# Crystals of space group P3m1: density and mean nearest-neighbour distance

The density and mean nearest-neighbour distance of 8 crystals of space group P3m1 follow. They were calculated with Quantum ESPRESSO 7.5, using rev-vdW-DF2. The mean atomic mass is not a calculated result. It follows from the formula. Whether each crystal can be made remains open. Some appear only on paper.

| crystal | density (g/cm³) | mean nearest-neighbour distance (Å) | mean atomic mass (u) |
|---|---|---|---|
| Zr2WSnTe8 | 7.13 | 2.881 | 125 |
| BiSbTe3 | 7.05 | 3.091 | 143 |
| WSnSe2S2 | 6.54 | 2.551 | 87 |
| SiGe2PbTe5 | 6.50 | 2.876 | 113 |
| TiWSe2S2 | 6.38 | 2.462 | 76 |
| GeSn2C | 6.18 | 2.460 | 81 |
| Ge2SbPTe5 | 6.15 | 2.932 | 104 |
| AlGa2B3N6 | 3.91 | 1.771 | 24 |

As a rule, the density is higher where the mean atomic mass is higher. The rule is not strict. An exception: Ge2SbPTe5 has a higher mean atomic mass than TiWSe2S2 (104 u against 76 u). Its density is lower all the same (6.15 g/cm³ against 6.38 g/cm³). Ge2SbPTe5 is less dense than TiWSe2S2 because its atoms take up more room. The volumes per atom are 28.1 Å³ and 19.7 Å³. This more than offsets the heavier atoms of Ge2SbPTe5. Crystals that contain tellurium: 4 entries, mean density 6.71 g/cm³. All others: mean density 5.75 g/cm³. The density is highest for Zr2WSnTe8, 7.13 g/cm³, and lowest for AlGa2B3N6, 3.91 g/cm³.